Below are 9 crystals of the NiAs type with their lattice parameter a, Fermi velocity and c-axis phonon-limited resistivity at 300 K. I computed every value in the unnamed plane-wave code at the PBEsol level.

```
crystal   a (Å)  mean Fermi velocity (×10⁵ m/s)  c-axis phonon-limited resistivity at 300 K (μΩ cm)
LaS      3.9849                           3.752                                               28.86
NbRh     3.8827                           4.274                                               25.90
ZrAs     3.7580                           4.199                                               26.36
LaH      3.4521                           3.307                                               32.30
ZrS      3.3568                           3.831                                               27.80
HfS      3.2987                           5.058                                               23.96
VAs      3.2142                           2.205                                               30.51
TiS      3.2071                           2.772                                               32.21
AlRu     2.8547                           5.748                                                2.97
```

The Fermi velocity ranges from 2.205 ×10⁵ m/s for VAs up to 5.748 ×10⁵ m/s for AlRu. Crystals with a higher Fermi velocity mostly have a lower c-axis phonon-limited resistivity at 300 K. LaH has a higher Fermi velocity than VAs (3.307 ×10⁵ m/s against 2.205 ×10⁵ m/s), yet its c-axis phonon-limited resistivity at 300 K is higher (32.30 μΩ cm against 30.51 μΩ cm).